**Volume per atom and band gap of crystals of four elements**

The volume per atom and band gap of 13 crystals of four elements were computed at the PBEsol level with Quantum ESPRESSO. The table below collects the results.

| crystal | structure | volume per atom (Å³) | band gap (eV) |
|---|---|---|---|
| Sc6In2CN | Fm-3m | 17.71 | 0.0 |
| SnPbSeO2 | I4mm | 17.50 | 0.0 |
| LiPbBO4 | I-4 | 11.68 | 1.4 |
| AlIn3AsP3 | P3m1 | 24.69 | 0.6 |
| NaLiGe4N6 | Cm | 11.74 | 2.5 |
| Ta2AlRhO8 | Imm2 | 10.63 | 0.9 |
| InCuSiO4 | I2_12_12_1 | 12.22 | 0.0 |
| AlIn2AsP2 | Imm2 | 24.41 | 1.0 |
| CsNaICl | P4/mmm | 42.54 | 3.4 |
| BaCaLi2H6 | Fm-3m | 10.82 | 1.7 |
| TiSnPb2S6 | Amm2 | 27.21 | 1.0 |
| AlGaIn4As6 | P3m1 | 26.36 | 0.0 |
| CsKGe2Cl6 | P4/mmm | 27.87 | 0.5 |

Comparing volume per atom with band gap for these crystals gave no clear tendency in either direction. The 3 crystals that contain lithium had a mean band gap of 1.9 eV, the others one of 0.7 eV.